# Calculated maximum gap near the Fermi level and maximum atomic spin moment for point defects in crystals that contain oxygen

This covers 9 point defects in crystals that contain oxygen. The maximum gap near the Fermi level and maximum atomic spin moment in the table were all obtained from PBEsol calculations in GPAW with local orbitals.

```
crystal	crystal structure	defect	max. gap near the Fermi level (eV)	max. spin moment of an atom (μB)
FeBO3	R-3c	B vacancy, cell of 39 atoms	0.218	3.719
BiFeO3	R3c	Fe-on-Bi antisite, cell of 30 atoms	0.478	3.770
Si2SnO6	C2	Sn vacancy, cell of 35 atoms	2.287	0.485
SiGeO4	C222_1	Sb-doped, cell of 24 atoms	2.300	0.176
Zn2GeSnO6	R3	Zn-on-Ge antisite, cell of 40 atoms	1.361	0.106
Fe2S3O12	R-3	Al-doped, cell of 34 atoms	0.900	3.962
Si2N2O	Cmc2_1	16.7% P	3.249	0.292
Si3GeO8	P2/m	6.25% P	1.314	0.286
SrBi2O6	P-31m	N-doped, cell of 27 atoms	1.048	0.341
```

Si2N2O with 16.7% P has the largest maximum gap near the Fermi level in the table (3.249 eV), and the B vacancy in FeBO3 has the smallest maximum gap near the Fermi level (0.218 eV). There is a general tendency for the maximum atomic spin moment to be smaller where the maximum gap near the Fermi level is larger, with some exceptions. It doesn't hold for Si2N2O with 16.7% P and the Zn-on-Ge antisite in Zn2GeSnO6. With 3.249 eV against 1.361 eV, Si2N2O with 16.7% P has the larger maximum gap near the Fermi level of the two, yet its maximum atomic spin moment (0.292 μB) is larger than that of the Zn-on-Ge antisite in Zn2GeSnO6 (0.106 μB). Split the table by whether the crystals contain silicon: the 4 that do average 2.288 eV in maximum gap near the Fermi level, the others 0.801 eV.